The outward shift of the neighbours, maximum shift of a host atom and defect formation energy of point defects in crystals that contain silicon

What follows is a table of 16 point defects in crystals that contain silicon together with their outward shift of the neighbours, maximum shift of a host atom and defect formation energy. The values are not measured but calculated, using PET-MAD-S 1.6 as implemented in UPET 0.3.1.

```
crystal    crystal structure                                                                      defect  mean outward shift of neighbours (Å)  max. shift of a host atom (Å)  defect formation energy (eV)
MoSi3C4                 P3m1                                         Si-on-Mo antisite, cell of 32 atoms                                -0.145                          0.178                        -0.778
Si2Ge3Sn                P3m1                           Ge-on-Si antisite (site 2 of 2), cell of 24 atoms                                 0.044                          0.048                        -0.093
Si3C                    P3m1                                  Si vacancy (site 8 of 9), cell of 35 atoms                                -0.043                          2.166                        -0.037
W2MoSi6                 C222                                          W-on-Mo antisite, cell of 36 atoms                                 0.001                          0.004                         0.543
Pt2Si3              P6_3/mmc                                  Si vacancy (6-fold site), cell of 29 atoms                                 0.068                          0.081                         0.711
TaSiC2                  P3m1                                  C vacancy (next to 4 Ta), cell of 31 atoms                                -0.178                          0.202                         1.392
W3MoSi7Ge               I4mm                   Si vacancy (next to 1 Ge, 4 Si and 5 W), cell of 23 atoms                                -0.038                          0.187                         1.803
TiSi2                   Fddd                                                Si vacancy, cell of 35 atoms                                -0.010                          0.099                         1.937
HfSi                    Pnma                                                Si vacancy, cell of 31 atoms                                -0.025                          0.102                         2.252
TaWMoSi6                  Cm            W-on-Si antisite (next to 2 Mo, 5 Si and 3 Ta), cell of 27 atoms                                 0.028                          0.056                         2.482
SiGe15                    Pm                                Ge vacancy (site 14 of 15), cell of 31 atoms                                -0.321                          0.378                         2.485
SiGe9                    R3m                                  Ge vacancy (site 7 of 9), cell of 29 atoms                                -0.336                          0.409                         2.725
SiGe3                    R3m                                                Si vacancy, cell of 27 atoms                                -0.311                          0.531                         2.745
Si3Ge4                   R3m                                  Si vacancy (site 5 of 6), cell of 41 atoms                                -0.490                          1.256                         2.897
HfSiSe                P4/nmm  Si-on-Se antisite, −1% biaxial strain in the (001) plane, cell of 24 atoms                                -0.035                          0.048                         3.034
HfTa2Si6                C222                                                Ta vacancy, cell of 35 atoms                                -0.052                          0.167                         4.111
```

The outward shift of the neighbours broadly moves against the maximum shift of a host atom, so that crystals whose maximum shift of a host atom is larger tend to have an outward shift of the neighbours that is smaller. Compare the Si vacancy in Si3C and the Ge vacancy in SiGe15. Although the maximum shift of a host atom of the Si vacancy in Si3C is larger (2.166 Å against 0.378 Å), its outward shift of the neighbours (-0.043 Å) is larger than the -0.321 Å of the Ge vacancy in SiGe15. Among the 6 crystals that contain germanium, the outward shift of the neighbours is -0.242 Å on average, while the remaining crystals give a mean of -0.039 Å. The outward shifts of the neighbours range from -0.490 Å for the Si vacancy in Si3Ge4 up to 0.068 Å for the Si vacancy in Pt2Si3. Throughout, the defects carry no charge, and their energies are referred to the pure elements as the source and sink of atoms.